The table below lists the distance to the site's neighbours, maximum gap near the Fermi level and change in volume per atom of 9 point defects in crystals that contain tungsten, calculated with rev-vdW-DF2 in VASP 6.6.1.

```
crystal,crystal structure,defect,mean distance to neighbours (Å),max. gap near the Fermi level (eV),change in volume (%)
W3MoS8,Pmm2,12.5% P,2.4262,0.514,-0.967
WSe2,P6_3/mmc,"As-doped, cell of 24 atoms",2.5381,0.721,-0.770
W2TeS3,P3m1,"P-doped, cell of 24 atoms",2.4475,0.291,-0.750
WMoO6,Pm,"V-doped, cell of 32 atoms",1.8482,0.987,-0.583
WMoTe4,P-3m1,4.17% Bi,2.8792,0.524,-0.037
W2SeS3,P3m1,12.5% Ta,2.5002,0.545,0.507
W2TeSeS2,P3m1,"Nb-doped, cell of 24 atoms",2.6009,0.216,0.639
WS2,P6_3/mmc,"Br-doped, cell of 24 atoms",2.6548,0.646,1.007
W3MoSe8,P-6m2,"Te-doped, cell of 36 atoms",2.7205,0.789,1.038
```

The distance to the site's neighbours and the change in volume per atom broadly move together: crystals with a larger distance to the site's neighbours mostly show a larger change in volume per atom. The tendency does not hold for As-doped WSe2 and V-doped WMoO6. The distance to the site's neighbours is 2.5381 Å for As-doped WSe2 and 1.8482 Å for V-doped WMoO6, while the change in volume per atom is -0.770 % and -0.583 % respectively, so the change in volume per atom of As-doped WSe2 is smaller. For As-doped WSe2, the distance to the site's neighbours is 2.5381 Å and the change in volume per atom -0.770 %. For W2SeS3 with 12.5% Ta, the figures are 2.5002 Å and 0.507 %, so a similar distance to the site's neighbours comes with a clearly different change in volume per atom.